For each of 8 films with (110) faces, the workflow calculated the mean nearest-neighbour distance, minimum direct gap and ionisation energy with PBEsol, using VASP. The results are collected in the following table.

```
crystal,crystal structure,film,mean nearest-neighbour distance (Å),minimum direct gap (eV),ionisation energy (eV)
LuNiP(110),half-Heusler,4.1 Å,2.374,0.268,3.336
HfC(110),zinc blende,14.1 Å,2.127,0.366,3.166
TiO2(110),rutile,9.7 Å,1.884,1.404,7.445
GaP(110),zinc blende,13.5 Å,2.337,1.614,5.293
ZnSe(110),zinc blende,6.1 Å,2.397,1.957,5.674
ZnS(110),zinc blende,13.3 Å,2.288,2.324,6.019
MgSiN2(110),I-42d,8.2 Å,1.792,2.669,5.349
CsCl(110),rock salt,4.9 Å,3.246,4.541,5.706
```

In this table, minimum direct gap and mean nearest-neighbour distance show no clear relation to each other. Of the crystals in the table, CsCl(110) has the largest mean nearest-neighbour distance, at 3.246 Å, and MgSiN2(110) the smallest mean nearest-neighbour distance, at 1.792 Å.